## Values of maximum shift of a host atom, outward shift of the neighbours and defect formation energy for fluorine vacancies

Calculations with SevenNet-0 in SevenNet 0.13.0 yield the maximum shift of a host atom, outward shift of the neighbours and defect formation energy of the 9 fluorine vacancies in the table.

```json
[
  {"crystal": "Cs3RbF4", "crystal structure": "Pm-3m", "defect": "F vacancy (next to 6 Cs), cell of 31 atoms", "max. shift of a host atom (Å)": 0.136, "mean outward shift of neighbours (Å)": 0.136, "defect formation energy (eV)": 3.60},
  {"crystal": "Rb2SnF6", "crystal structure": "P-3", "defect": "F vacancy, cell of 26 atoms", "max. shift of a host atom (Å)": 0.499, "mean outward shift of neighbours (Å)": 0.115, "defect formation energy (eV)": 3.94},
  {"crystal": "Mg3CdF8", "crystal structure": "P2/m", "defect": "F vacancy (site 3 of 4), cell of 23 atoms", "max. shift of a host atom (Å)": 2.701, "mean outward shift of neighbours (Å)": 0.004, "defect formation energy (eV)": 3.98},
  {"crystal": "RbKAl2F8", "crystal structure": "Cmmm", "defect": "F vacancy (site 3 of 3), cell of 23 atoms", "max. shift of a host atom (Å)": 0.208, "mean outward shift of neighbours (Å)": 0.208, "defect formation energy (eV)": 5.36},
  {"crystal": "Sc3C2F", "crystal structure": "P-3m1", "defect": "F vacancy, cell of 23 atoms", "max. shift of a host atom (Å)": 0.041, "mean outward shift of neighbours (Å)": 0.024, "defect formation energy (eV)": 5.39},
  {"crystal": "Y2PF3", "crystal structure": "Cmmm", "defect": "F vacancy (site 1 of 2), cell of 23 atoms", "max. shift of a host atom (Å)": 0.219, "mean outward shift of neighbours (Å)": 0.134, "defect formation energy (eV)": 5.56},
  {"crystal": "Y3SiF5", "crystal structure": "P-62m", "defect": "F vacancy (3-fold site), cell of 26 atoms", "max. shift of a host atom (Å)": 0.221, "mean outward shift of neighbours (Å)": 0.181, "defect formation energy (eV)": 5.81},
  {"crystal": "AlF3", "crystal structure": "Cmcm", "defect": "F vacancy (site 1 of 4), cell of 23 atoms", "max. shift of a host atom (Å)": 0.346, "mean outward shift of neighbours (Å)": 0.122, "defect formation energy (eV)": 5.95},
  {"crystal": "CaF2", "crystal structure": "Pnma", "defect": "F vacancy (3-fold site), cell of 23 atoms", "max. shift of a host atom (Å)": 0.119, "mean outward shift of neighbours (Å)": 0.101, "defect formation energy (eV)": 6.52}
]
```

No clear relation between maximum shift of a host atom and outward shift of the neighbours emerges from the table. Each defect is neutral, and its energy refers to exchange of atoms with the pure elements.